## Films with (10-10) faces: ionisation energy, electron affinity and band gap

Below are 8 films with (10-10) faces with their ionisation energy, electron affinity and band gap. All values come from PBE+D3(BJ) calculations run in SIESTA 5.4.2. The crystal structures were relaxed beforehand with PBEsol.

```
crystal,crystal structure,film,ionisation energy (eV),electron affinity (eV),band gap (eV)
AlInCu2O4(10-10),P-3m1,10.6 Å,4.9,4.382,0.526
AlP(10-10),wurtzite,10.0 Å,5.6,3.761,1.827
ZnTe(10-10),wurtzite,3.7 Å,5.2,2.588,2.641
GaSb(10-10),wurtzite,3.7 Å,4.8,3.478,1.315
In6SbAs2P3(10-10),P31m,6.4 Å,5.0,4.127,0.908
CdO(10-10),wurtzite,6.3 Å,5.9,5.151,0.738
GaInO3(10-10),P6_3/mmc,8.6 Å,6.0,4.828,1.181
CdSe(10-10),wurtzite,18.6 Å,5.7,4.553,1.185
```

- At the two ends of the band gap range are ZnTe(10-10), with 2.641 eV, and AlInCu2O4(10-10), with 0.526 eV.
- The electron affinity and the band gap tend to move in opposite directions: where the electron affinity is larger, the band gap is usually smaller.
- An exception appears with GaInO3(10-10), whose electron affinity of 4.828 eV exceeds that of AlInCu2O4(10-10) (4.382 eV). Its band gap, 1.181 eV, is nevertheless larger than that of AlInCu2O4(10-10), 0.526 eV.
- Likewise, CdSe(10-10) has a larger electron affinity than In6SbAs2P3(10-10) (4.553 eV against 4.127 eV) but a band gap that is larger (1.185 eV against 0.908 eV).
- Averaged over the 3 crystals that contain oxygen, the band gap is 0.815 eV. For the rest it is 1.575 eV.